For 7 crystals of two elements we now have minimum optical phonon frequency and minimum direct gap, calculated at the AM05 level in VASP. They are all in the table.

```json
[
  {"crystal": "InBr", "structure": "Cmcm", "min. optical phonon at Γ (cm⁻¹)": 18.4, "minimum direct gap (eV)": 1.18},
  {"crystal": "Mg2C", "structure": "antifluorite", "min. optical phonon at Γ (cm⁻¹)": 375.5, "minimum direct gap (eV)": 1.48},
  {"crystal": "TiO2", "structure": "rutile", "min. optical phonon at Γ (cm⁻¹)": -34.7, "minimum direct gap (eV)": 1.81},
  {"crystal": "B6P", "structure": "R-3m", "min. optical phonon at Γ (cm⁻¹)": 324.4, "minimum direct gap (eV)": 2.43},
  {"crystal": "Be2C", "structure": "antifluorite", "min. optical phonon at Γ (cm⁻¹)": 660.4, "minimum direct gap (eV)": 4.08},
  {"crystal": "Li2S", "structure": "antifluorite", "min. optical phonon at Γ (cm⁻¹)": 323.7, "minimum direct gap (eV)": 4.25},
  {"crystal": "BeO", "structure": "P4_2/mnm", "min. optical phonon at Γ (cm⁻¹)": 182.6, "minimum direct gap (eV)": 7.19}
]
```

In this table, minimum optical phonon frequency and minimum direct gap don't show any clear relation. The minimum direct gap runs from 1.18 eV for InBr up to 7.19 eV for BeO. In the phonon table below, any negative frequency is an imaginary frequency. Where one shows up, the structure isn't stable as it is.